For 9 films with (010) faces I give here the density of states near the Fermi level, mean nearest-neighbour distance, work function and surface energy. The values come from my own calculations with PBEsol, run in Quantum ESPRESSO.

\begin{tabular}{lrrrrrr}
\hline
crystal & crystal structure & film & DOS within 0.2 eV of the Fermi level (states/eV per atom) & mean nearest-neighbour distance (Å) & work function (eV) & surface energy (J/m²) \\
\hline
CrB4(010) & Pnnm & 8.2 Å & 0.32 & 1.76 & 5.947 & 4.5 \\
TiVO4(010) & Cmmm & 13.0 Å & 0.37 & 1.86 & 5.315 & 0.4 \\
IrTe2(010) & C2/m & 6.0 Å & 0.61 & 2.56 & 4.980 & 1.1 \\
IrWO4(010) & Cmmm & 13.4 Å & 0.35 & 1.96 & 4.885 & 1.0 \\
FeCoNi(010) & Imm2 & 7.0 Å & 1.16 & 2.43 & 4.744 & 2.8 \\
NbW2Mo2(010) & Fmm2 & 4.5 Å & 0.95 & 2.56 & 4.597 & 3.1 \\
TiVSi4(010) & Amm2 & 5.2 Å & 0.74 & 2.46 & 4.578 & 2.2 \\
NiRuGe2(010) & Pmc2\_1 & 6.2 Å & 0.60 & 2.35 & 4.376 & 2.7 \\
ZrTi3N4(010) & C2/m & 6.1 Å & 0.48 & 2.01 & 3.173 & 2.9 \\
\hline
\end{tabular}

- The mean nearest-neighbour distance hardly differs between FeCoNi(010) (2.43 Å) and TiVSi4(010) (2.46 Å), yet the density of states near the Fermi level does: 1.16 states/eV per atom against 0.74 states/eV per atom.
- On the whole, the density of states near the Fermi level is higher where the mean nearest-neighbour distance is larger.
- Compare IrTe2(010) and FeCoNi(010). Although the mean nearest-neighbour distance of IrTe2(010) (2.56 Å) is larger than that of FeCoNi(010) (2.43 Å), the density of states near the Fermi level of IrTe2(010) (0.61 states/eV per atom) is lower than that of FeCoNi(010) (1.16 states/eV per atom).